Elastic constant C44, formation energy and transverse speed of sound of crystals that contain oxygen

The following table holds 14 crystals that contain oxygen. For each of them the elastic constant C44, formation energy and transverse speed of sound were calculated with r2SCAN, and the program used was the unnamed code.

```
crystal,structure,C44 (GPa),formation energy (eV/atom),transverse speed of sound (km/s)
ZnCdO2,R3m,15.88,-1.3440,1.9
K3NaTe2O8,P-3m1,9.68,-1.5084,2.1
SrCeO3,P3m1,58.92,-3.3564,2.4
GaPO4,I-4,20.38,-2.3061,2.5
ZnO,P6_3mc,36.20,-1.6269,2.7
MgHf2ZnO6,R3,53.21,-3.1185,2.9
PbTiO3,cubic perovskite,108.63,-2.5202,3.5
AlBiO3,cubic perovskite,151.41,-2.1905,3.8
ScZnAlO4,R3m,67.09,-3.0119,4.1
YAlO3,R32,77.92,-3.3773,4.1
Sc2AlInO6,R3,86.72,-3.1498,4.2
ScGaO3,P6_3cm,119.23,-2.9808,4.3
LiAlO2,P4_12_12,64.87,-2.9592,4.6
RuO2,Pa-3,178.22,-1.1189,4.6
```

Splitting the table in two, we find a mean transverse speed of sound of 4.2 km/s for the 5 crystals that contain aluminium and of 3.0 km/s for the rest. On the whole, the elastic constant C44 is higher where the transverse speed of sound is higher, although this is a tendency and not a strict rule. LiAlO2 and AlBiO3 go against this. Although LiAlO2 has the higher transverse speed of sound of the two (4.6 km/s and 3.8 km/s), its elastic constant C44 of 64.87 GPa is lower than the 151.41 GPa of AlBiO3.